Point defects in crystals that contain titanium compared by maximum atomic spin moment and gap between filled and empty levels

Below are 9 point defects in crystals that contain titanium with their maximum atomic spin moment and gap between filled and empty levels, as calculated using SIESTA with PBEsol+U. Prior to the calculations, each structure was relaxed with r2SCAN.

```
crystal	crystal structure	defect	max. spin moment of an atom (μB)	gap between filled and empty levels (eV)
Ti2N2O	Cmc2_1	P-doped, cell of 30 atoms	0.6	0.50
HfTi4Pb5O15	Cm	Pb vacancy (site 4 of 5), cell of 24 atoms	0.0	0.00
BaTiSi3O9	P-6c2	Li interstitial, cell of 29 atoms	0.9	0.90
PbTiO3	P4mm	Ru-doped, cell of 40 atoms	1.2	0.20
TiO2	Pbcn	Ti vacancy, cell of 23 atoms	0.7	0.04
CaTiGeO5	C2/c	Ta-doped, cell of 32 atoms	0.7	0.52
TiSiO4	F-43m	Nb-doped, cell of 24 atoms	0.5	0.00
ZrHfTi2O8	Cmm2	Bi-doped, cell of 48 atoms	0.2	0.02
SrCaTi2O6	I-42m	Ti vacancy, cell of 39 atoms	0.4	0.00
```

Maximum atomic spin moment and gap between filled and empty levels tend to rise together here, with some exceptions. Compare Ru-doped PbTiO3 with Ta-doped CaTiGeO5. The maximum atomic spin moment of Ru-doped PbTiO3 is larger (1.2 μB against 0.7 μB), yet its gap between filled and empty levels (0.20 eV) is smaller than that of Ta-doped CaTiGeO5 (0.52 eV). Maximum atomic spin moment ranges from 0.0 μB for the Pb vacancy in HfTi4Pb5O15 up to 1.2 μB for Ru-doped PbTiO3.